Calculated values of formation energy and bulk modulus are given below for 9 crystals of space group Cm that contain carbon. All calculations were performed with PET-OMAD-S in UPET.

| crystal | formation energy (eV/atom) | bulk modulus (GPa) |
|---|---|---|
| Si2GeSnPbC3 | 0.62 | 122 |
| Ge5SnC6 | 0.47 | 167 |
| SiGe4SnC6 | 0.38 | 172 |
| Si2Ge3SnC6 | 0.28 | 178 |
| Si8Ge6SnC | 0.16 | 82 |
| TaNb2W3C5 | -0.31 | 309 |
| Ti4Mo4C5 | -0.54 | 216 |
| Zr2HfWC4 | -0.76 | 251 |
| TaNbCN | -0.86 | 285 |

Crystals with a higher formation energy mostly have a lower bulk modulus. An exception is seen for Ge5SnC6 and Si8Ge6SnC: Ge5SnC6 has the higher formation energy of the two (0.47 eV/atom against 0.16 eV/atom), yet its bulk modulus is higher (167 GPa against 82 GPa). Si2GeSnPbC3 shows the highest formation energy of the table and TaNbCN the lowest. Among the listed crystals, 5 contain germanium. Their mean formation energy is 0.38 eV/atom, compared with -0.62 eV/atom for the rest.